Listed are 13 films with (11-20) faces together with their ionisation energy, electron affinity and band gap. The values were calculated in SIESTA with PBEsol. All structures used here were previously relaxed with PBE.

```
crystal            crystal structure             film  ionisation energy (eV)  electron affinity (eV)  band gap (eV)
ZrSiC2(11-20)                    R3m            8.3 Å                     3.4                    2.72           0.70
ScGaN2(11-20)                   P3m1            5.1 Å                     4.2                    2.69           1.52
YAl2InN4(11-20)                 P3m1            6.8 Å                     4.4                    2.91           1.49
Ga5Sb3As2(11-20)                 R3m            8.5 Å                     4.7                    3.86           0.80
Si2Ge(11-20)                    P3m1  5.9 Å, H-capped                     4.7                    3.24           1.48
AlGaAsN(11-20)                   R3m            5.3 Å                     4.8                    4.30           0.51
Ga3SbAsP(11-20)                 P3m1            8.2 Å                     4.8                    3.83           0.99
InBPN(11-20)                     R3m            6.8 Å                     4.9                    4.29           0.57
ZnSiN2(11-20)                   P3m1           13.8 Å                     5.0                    4.05           0.91
Al2In3As4P(11-20)                R3m            8.4 Å                     5.1                    3.84           1.25
MgZnO2(11-20)                   P3m1            6.6 Å                     5.5                    3.35           2.18
CdS(11-20)                  wurtzite            4.2 Å                     6.2                    3.67           2.58
WO3(11-20)                    P6/mmm            8.7 Å                     6.8                    6.27           0.54
```

For most pairs of crystals in the table, the one with the larger band gap has the smaller electron affinity. An exception is Al2In3As4P(11-20) compared with ZrSiC2(11-20): its band gap is larger, 1.25 eV against 0.70 eV, yet its electron affinity, 3.84 eV, is larger than the 2.72 eV of ZrSiC2(11-20). The same departure is seen for CdS(11-20) relative to YAl2InN4(11-20): with 2.58 eV against 1.49 eV, CdS(11-20) has the larger band gap, and yet its electron affinity (3.67 eV) is larger than that of YAl2InN4(11-20) (2.91 eV). Of all entries, the electron affinity is largest for WO3(11-20) and smallest for ScGaN2(11-20), the values being 6.27 eV and 2.69 eV respectively.